Minimum direct gaps of crystals of space group P4mm that contain oxygen

With r2SCANh in VASP 6.6.1, the minimum direct gaps were calculated for 6 crystals of space group P4mm that contain oxygen. The results are listed in the table. Relaxation of the structures was done beforehand, with LDA. The mean atomic mass was not calculated here. It is given by the chemical formula alone.

```
crystal    minimum direct gap (eV)  mean atomic mass (u)
Sr2TiSnO6                     4.66                    44
MgTiO3                        4.61                    24
Sr2HfTiO6                     4.07                    50
MgHfO3                        3.73                    50
MgSnO3                        2.93                    38
MgZrO3                        3.77                    33
```

Of all entries, the minimum direct gap of Sr2TiSnO6 is largest (4.66 eV). That of MgSnO3 is smallest (2.93 eV). A clear link between mean atomic mass and minimum direct gap is not seen here. Averaged over the 3 crystals that contain titanium, the minimum direct gap is 4.45 eV. Averaged over the others, it is 3.48 eV.